## Computed effective electron mass and band gap for crystals that contain sulfur

The table lists the effective electron mass and band gap of 10 crystals that contain sulfur, calculated with r2SCAN in VASP. All calculations use structures relaxed beforehand with PBE. The calculations do not produce the mean atomic mass. It comes directly from the chemical formula.

\begin{tabular}{lrrr}
\hline
crystal & mean atomic mass (u) & electron mass (mₑ) & band gap (eV) \\
\hline
HfAg2WS6 (R3) & 77.0 & 0.541 & 0.33 \\
Mg2Cd2SeS3 (Cmmm) & 56.1 & 0.211 & 0.49 \\
Pb2TeS (Pm) & 143.5 & 0.751 & 0.71 \\
LuTlSeS (R3m) & 122.6 & 0.869 & 1.42 \\
AgSbS2 (C2/c) & 73.4 & 0.606 & 1.58 \\
Mg3PbS4 (R3m) & 51.0 & 0.826 & 1.79 \\
Ti4SN4O (Cm) & 29.6 & 0.997 & 2.03 \\
GeSeS (Cc) & 61.2 & 1.014 & 2.32 \\
BaSrLi2B6S12 (P1) & 31.3 & 1.605 & 3.19 \\
LiAgSO4 (P6\_3) & 30.1 & 0.608 & 3.19 \\
\hline
\end{tabular}

The largest effective electron mass belongs to BaSrLi2B6S12 (1.605 mₑ), the smallest to Mg2Cd2SeS3 (0.211 mₑ). Where the effective electron mass is larger, the band gap is mostly larger too. LuTlSeS departs from this tendency: its effective electron mass is larger than that of LiAgSO4 (0.869 mₑ against 0.608 mₑ), yet its band gap is smaller (1.42 eV against 3.19 eV). A close match in effective electron mass (0.606 mₑ for AgSbS2, 0.608 mₑ for LiAgSO4) comes with a clear difference in band gap (1.58 eV for AgSbS2, 3.19 eV for LiAgSO4).